Crystals of space group I-42m: volume per atom and band gap

The table below lists the volume per atom and band gap of 8 crystals of space group I-42m, calculated with r2SCAN+D3(BJ) in GPAW 26.7.0.

```
crystal     volume per atom (Å³)  band gap (eV)
ZnBe3O4                     7.94          5.185
ZnGa2S4                    20.45          2.519
LiAlCd2Se4                 25.51          2.247
Al4As3P                    22.04          1.704
Al4SbAs3                   24.11          1.512
AlCd2AgSe4                 26.26          1.322
AlCd2AuSe4                 26.09          0.729
CdAu2SiTe4                 30.30          0.000
```

The volume per atom ranges from 7.94 Å³ for ZnBe3O4 to 30.30 Å³ for CdAu2SiTe4. The band gap and the volume per atom tend to run in opposite directions: where the band gap is larger, the volume per atom is usually smaller. The trend does not hold for every pair. LiAlCd2Se4 has the larger band gap (2.247 eV against 1.704 eV), yet its volume per atom is larger than that of Al4As3P (25.51 Å³ against 22.04 Å³). Split the table into the 4 crystals that contain cadmium and the rest. The mean volume per atom is 27.04 Å³ for the first group and 18.63 Å³ for the second.